# Worked example: elastic constant C13 and Poisson's ratio of crystals that contain palladium

For this exercise we take 7 crystals that contain palladium and tabulate their elastic constant C13 and Poisson's ratio. Every value was calculated with PET-OMAD-S, using UPET 0.3.1.

```
crystal	structure	C13 (GPa)	Poisson's ratio
PdIrO2	R-3m	188.75	0.388
Pd5Mo	P-62m	155.84	0.354
Pd3Si2	P-3m1	120.41	0.422
ZrPd2	I4/mmm	115.37	0.375
ZnAl4Pd	I422	74.05	0.366
SrPdTe	I4_1md	47.29	0.333
MgPdF6	R-3	31.06	0.159
```

As a general tendency, where the elastic constant C13 is higher, the Poisson's ratio is higher too. Compare Pd5Mo with ZrPd2. The elastic constant C13 of Pd5Mo is higher (155.84 GPa against 115.37 GPa), while its Poisson's ratio is lower (0.354 against 0.375).